For 7 crystals with the cubic perovskite structure, the lattice parameter a, net spin moment per atom and density of states near the Fermi level were calculated with PBEsol in VASP 6.6.1. The values are collected in the following table.

| crystal | a (Å) | net moment per atom (μB) | DOS within 0.2 eV of the Fermi level (states/eV per atom) |
|---|---|---|---|
| KCrF3 | 4.1232 | 0.80 | 0.183 |
| KCrBr3 | 5.1702 | 0.80 | 0.154 |
| KCrCl3 | 4.8724 | 0.80 | 0.152 |
| SrCoO3 | 3.7745 | 0.49 | 0.672 |
| PrGaO3 | 3.8334 | 0.40 | 1.800 |
| InCoO3 | 3.7005 | 0.29 | 0.737 |
| PaBaO3 | 4.4401 | 0.19 | 0.668 |

The net spin moment per atom of SrCoO3 is 0.49 μB and that of PaBaO3 is 0.19 μB, a clear difference, even though their density of states near the Fermi level is nearly equal at 0.672 states/eV per atom and 0.668 states/eV per atom. The table shows a tendency for the net spin moment per atom to be smaller in crystals whose density of states near the Fermi level is higher.

The comparison of PrGaO3 with PaBaO3 departs from the trend: the density of states near the Fermi level is 1.800 states/eV per atom for PrGaO3 and 0.668 states/eV per atom for PaBaO3, but the net spin moment per atom is 0.40 μB and 0.19 μB, so PrGaO3 has the larger value. Of the crystals in the table, 3 contain potassium. Their mean net spin moment per atom is 0.80 μB, against 0.34 μB for the others.